**Crystals of space group Cmcm: density and mean nearest-neighbour distance**

We consider here 11 crystals of space group Cmcm, whose density and mean nearest-neighbour distance were computed with MACE-MPA-0+D3(BJ) in MACE 0.3.16 and are listed in the table that follows. The mean atomic mass depends only on the formula and is therefore not a calculated quantity.

\begin{tabular}{lrrr}
\hline
crystal & density (g/cm³) & mean nearest-neighbour distance (Å) & mean atomic mass (u) \\
\hline
HfTe5 & 6.97 & 2.882 & 136.1 \\
CuBiSeCl2 & 6.16 & 2.632 & 84.5 \\
SnS & 5.27 & 2.589 & 75.4 \\
CuBiSCl2 & 5.81 & 2.557 & 75.1 \\
AgCl & 5.91 & 2.717 & 71.7 \\
BaSrHf2O6 & 7.93 & 2.214 & 67.8 \\
CaIrS2O & 6.48 & 2.248 & 62.5 \\
TiS5 & 2.81 & 2.247 & 34.7 \\
CaLi2Nb2O7 & 4.15 & 1.995 & 29.3 \\
MgSiO3 & 4.05 & 1.852 & 20.1 \\
NaH2ClO & 1.80 & 1.499 & 15.3 \\
\hline
\end{tabular}

Taken as a whole, the table shows the mean atomic mass increasing with the mean nearest-neighbour distance, albeit not in every case. The tendency does not hold for AgCl and SnS. Although the mean nearest-neighbour distance of AgCl is larger (2.717 Å as against 2.589 Å), its mean atomic mass of 71.7 u is lower than the 75.4 u of SnS. Calculations of this kind do not reveal whether all of these crystals can actually be made, and some of them exist only on paper.